The table below lists the maximum atomic spin moment, gap between filled and empty levels, distance to the site's neighbours and change in volume per atom of 8 point defects in crystals that contain manganese, as calculated with PBE in GPAW.

```json
[
  {"crystal": "Rb2MnS2", "crystal structure": "Ibam", "defect": "25% Ba", "max. spin moment of an atom (μB)": 3.76, "gap between filled and empty levels (eV)": 0.187, "mean distance to neighbours (Å)": 3.4690, "change in volume (%)": -4.92},
  {"crystal": "K2MnTe2", "crystal structure": "Ibam", "defect": "25% Sb", "max. spin moment of an atom (μB)": 3.92, "gap between filled and empty levels (eV)": 0.000, "mean distance to neighbours (Å)": 2.6681, "change in volume (%)": -0.73},
  {"crystal": "MnZn5Se6", "crystal structure": "Pmm2", "defect": "Te-doped, cell of 24 atoms", "max. spin moment of an atom (μB)": 4.13, "gap between filled and empty levels (eV)": 0.274, "mean distance to neighbours (Å)": 2.6608, "change in volume (%)": 1.81},
  {"crystal": "NaMnAs", "crystal structure": "P4/nmm", "defect": "Zn-doped, cell of 24 atoms", "max. spin moment of an atom (μB)": 3.55, "gap between filled and empty levels (eV)": 0.342, "mean distance to neighbours (Å)": 2.5851, "change in volume (%)": 0.69},
  {"crystal": "MnS", "crystal structure": "R-3m", "defect": "Fe-doped, cell of 28 atoms", "max. spin moment of an atom (μB)": 4.03, "gap between filled and empty levels (eV)": 0.000, "mean distance to neighbours (Å)": 2.5233, "change in volume (%)": -0.92},
  {"crystal": "MnGa2S4", "crystal structure": "I-4", "defect": "10% Zn", "max. spin moment of an atom (μB)": 4.08, "gap between filled and empty levels (eV)": 0.000, "mean distance to neighbours (Å)": 2.3514, "change in volume (%)": -0.83},
  {"crystal": "MnP4", "crystal structure": "P-1", "defect": "16.7% Fe", "max. spin moment of an atom (μB)": 0.65, "gap between filled and empty levels (eV)": 0.261, "mean distance to neighbours (Å)": 2.2660, "change in volume (%)": 0.44},
  {"crystal": "YMn2O4", "crystal structure": "C2/c", "defect": "25% Fe", "max. spin moment of an atom (μB)": 4.30, "gap between filled and empty levels (eV)": 0.000, "mean distance to neighbours (Å)": 2.0174, "change in volume (%)": -1.34}
]
```

In general, crystals with a larger change in volume per atom also have a larger gap between filled and empty levels, although the relation is not strict. This does not hold for K2MnTe2 with 25% Sb and Rb2MnS2 with 25% Ba. The change in volume per atom is −0.73 % for K2MnTe2 with 25% Sb and −4.92 % for Rb2MnS2 with 25% Ba, whereas the gap between filled and empty levels is 0.000 eV for K2MnTe2 with 25% Sb and 0.187 eV for Rb2MnS2 with 25% Ba, so that the gap between filled and empty levels of K2MnTe2 with 25% Sb is smaller.